Computed band gap and effective electron mass of crystals of four elements

The band gap and effective electron mass of 6 crystals of four elements were calculated with LDA in Quantum ESPRESSO 7.5 and are gathered in the table that follows. Structural relaxation was done separately, with r2SCAN, prior to the calculations reported here. Mean atomic masses are listed for reference. They follow from the formulas rather than from the calculations. Whether every one of these crystals can be synthesised is not something these calculations reveal, and some are known only as hypothetical structures.

| crystal | structure | band gap (eV) | mean atomic mass (u) | electron mass (mₑ) |
|---|---|---|---|---|
| Ca2H3NO6 | P-62m | 2.8 | 16.10 | 1.8 |
| BaZr2PbO6 | Pmm2 | 3.3 | 62.30 | 0.7 |
| CuSeCN | P6_3mc | 1.7 | 42.13 | 0.4 |
| YScIn2N4 | P4mm | 0.5 | 52.44 | 0.3 |
| CsPbIBr2 | P4/mmm | 1.3 | 125.36 | 0.2 |
| AlGa4In3N8 | Pm | 0.8 | 47.65 | 0.1 |

No crystal here exceeds BaZr2PbO6 in band gap, and none falls below YScIn2N4, whose value of 0.5 eV compares with 3.3 eV for BaZr2PbO6. The band gap and the effective electron mass move largely in step, and a larger effective electron mass is found mostly among the crystals whose band gap is larger. Compare BaZr2PbO6 with Ca2H3NO6. The former has the larger band gap, 3.3 eV against 2.8 eV, but its effective electron mass is smaller, 0.7 mₑ against 1.8 mₑ.